# Point defects in crystals that contain oxygen, calculated maximum atomic spin moment and maximum gap near the Fermi level

The maximum atomic spin moment and maximum gap near the Fermi level of 14 point defects in crystals that contain oxygen were calculated with PBEsol, using GPAW, and are given in the table.

```
crystal,crystal structure,defect,max. spin moment of an atom (μB),max. gap near the Fermi level (eV)
CaCO3,R-3c,25% Al,0.192,4.02
Rb2MoO4,C2/m,"V-doped, cell of 28 atoms",0.201,3.90
Na3VO4,I-42m,"Hf-doped, +2.4% biaxial strain in the (001) plane, cell of 32 atoms",0.114,3.74
Mg2SiO4,spinel,"In-doped, cell of 28 atoms",0.112,3.73
SrO,rock salt,"K-doped, cell of 32 atoms",0.062,3.37
Mg2GeSnO6,R3,"Mg-on-Ge antisite, cell of 40 atoms",0.122,3.19
Mg3B2O6,Pnnm,"H interstitial, cell of 45 atoms",0.082,3.06
Al2CO,P-6m2,"Ti-doped, cell of 32 atoms",0.515,1.61
ScAsO4,I4_1/amd,"As vacancy, cell of 35 atoms",0.281,1.41
SnO2,P4_2/mnm,"Sn vacancy, +2% biaxial strain in the (001) plane, cell of 23 atoms",0.387,1.09
SnSiO4,C222_1,12.5% P,0.311,1.07
Al2CoO4,spinel,"Co-on-Al antisite, cell of 28 atoms",2.416,0.55
K2NiO2,I4/mmm,"K vacancy, −1% biaxial strain in the (001) plane, cell of 24 atoms",1.327,0.54
SiGeO4,Pmmm,25% Fe,1.574,0.39
```

A larger maximum gap near the Fermi level generally goes with a smaller maximum atomic spin moment here, though not in every case. Compare V-doped Rb2MoO4 and the H interstitial in Mg3B2O6. V-doped Rb2MoO4 has a larger maximum gap near the Fermi level (3.90 eV vs 3.06 eV), but its maximum atomic spin moment is larger: 0.201 μB vs 0.082 μB.